For 13 crystals that contain germanium, the minimum direct gaps were calculated with PW91 in Quantum ESPRESSO, and the table gathers the results. Before these calculations, the crystal structures were relaxed with PBEsol. No calculation is behind the mean atomic mass. The formula of each crystal determines it.

| crystal | structure | mean atomic mass (u) | minimum direct gap (eV) |
|---|---|---|---|
| Si2GeO6 | C222 | 25.0 | 4.73 |
| GeO2 | P4_32_12 | 34.9 | 3.27 |
| MgGeO3 | R32 | 29.0 | 3.16 |
| SiGeO4 | Cmmm | 27.5 | 3.09 |
| SiGe | zinc blende | 50.4 | 1.53 |
| TiGeO4 | Cmmm | 30.7 | 1.31 |
| Si4Ge | R-3m | 37.0 | 1.28 |
| Ti2Pt2SiGe | R3m | 97.8 | 1.21 |
| MgGeSeS | R3m | 52.0 | 1.17 |
| Mg2Ge | antifluorite | 40.4 | 1.07 |
| GeSnO4 | Cmmm | 42.6 | 0.95 |
| Si3Ge2 | C2/m | 45.9 | 0.83 |
| SiGe5 | P3m1 | 65.2 | 0.24 |

Sorting the table by minimum direct gap reveals a broad trend: crystals with a larger minimum direct gap mostly have a lower mean atomic mass. The rule does not hold for every pair. Ti2Pt2SiGe has a larger minimum direct gap than Si3Ge2 (1.21 eV against 0.83 eV), yet a higher mean atomic mass (97.8 u against 45.9 u). SiGe and Mg2Ge likewise do not follow the rule. The minimum direct gap of SiGe is 1.53 eV and thus larger than that of Mg2Ge at 1.07 eV, whereas the mean atomic mass of SiGe, 50.4 u, is higher than that of Mg2Ge, 40.4 u. Among the 6 crystals that contain oxygen, the mean minimum direct gap is 2.75 eV, compared with 1.05 eV among the others.